## Calculated density of states near the Fermi level and work function for films that contain copper

We calculated the density of states near the Fermi level and work function of 13 films that contain copper with optB86b-vdW in VASP 6.6.1, and the table collects the results. Before these calculations, the crystal structures had been relaxed with PBEsol.

```json
[
  {"crystal": "CuAsS(010)", "crystal structure": "Pnma", "film": "7.5 Å", "DOS within 0.2 eV of the Fermi level (states/eV per atom)": 0.3, "work function (eV)": 5.16},
  {"crystal": "La2Al6CoCu(100)", "crystal structure": "–", "film": "8 Å, Co at the surface", "DOS within 0.2 eV of the Fermi level (states/eV per atom)": 0.7, "work function (eV)": 4.02},
  {"crystal": "Mg3Cu2O5(001)", "crystal structure": "–", "film": "10 Å, Cu at the surface", "DOS within 0.2 eV of the Fermi level (states/eV per atom)": 0.5, "work function (eV)": 5.55},
  {"crystal": "CuO(101)", "crystal structure": "P4_2/mmc", "film": "10.1 Å", "DOS within 0.2 eV of the Fermi level (states/eV per atom)": 0.6, "work function (eV)": 5.61},
  {"crystal": "CuAg2Sn(010)", "crystal structure": "P2_1/m", "film": "9.1 Å", "DOS within 0.2 eV of the Fermi level (states/eV per atom)": 0.3, "work function (eV)": 4.62},
  {"crystal": "ZrAlCu(001)", "crystal structure": "–", "film": "11 Å, Al at the surface", "DOS within 0.2 eV of the Fermi level (states/eV per atom)": 0.5, "work function (eV)": 4.23},
  {"crystal": "CoCu(11-20)", "crystal structure": "WC type", "film": "8.6 Å", "DOS within 0.2 eV of the Fermi level (states/eV per atom)": 1.1, "work function (eV)": 4.68},
  {"crystal": "Al3NiCu2(10-10)", "crystal structure": "P-3m1", "film": "14.3 Å", "DOS within 0.2 eV of the Fermi level (states/eV per atom)": 0.3, "work function (eV)": 4.66},
  {"crystal": "CuAuSn2(11-20)", "crystal structure": "P-3m1", "film": "8.5 Å", "DOS within 0.2 eV of the Fermi level (states/eV per atom)": 0.4, "work function (eV)": 4.67},
  {"crystal": "Zr2Cu(001)", "crystal structure": "–", "film": "11 Å, Zr at the surface", "DOS within 0.2 eV of the Fermi level (states/eV per atom)": 1.6, "work function (eV)": 4.16},
  {"crystal": "Al4CuRh(001)", "crystal structure": "–", "film": "13 Å, Rh at the surface", "DOS within 0.2 eV of the Fermi level (states/eV per atom)": 0.4, "work function (eV)": 4.55},
  {"crystal": "NiCu(11-20)", "crystal structure": "R-3m", "film": "7.4 Å", "DOS within 0.2 eV of the Fermi level (states/eV per atom)": 1.0, "work function (eV)": 4.65},
  {"crystal": "InCu2Ag(001)", "crystal structure": "–", "film": "9 Å, In at the surface", "DOS within 0.2 eV of the Fermi level (states/eV per atom)": 0.3, "work function (eV)": 4.36}
]
```

CuO(101) has the largest work function in the table, 5.61 eV, and La2Al6CoCu(100) the smallest, 4.02 eV. In this table, the work function and the density of states near the Fermi level show no clear relation. Averaged over the 4 crystals that contain aluminium, the work function is 4.37 eV. For the remaining crystals the mean is 4.83 eV. The work function hardly separates CoCu(11-20) from CuAuSn2(11-20) (4.68 eV and 4.67 eV), while the density of states near the Fermi level does: 1.1 states/eV per atom for CoCu(11-20), 0.4 states/eV per atom for CuAuSn2(11-20).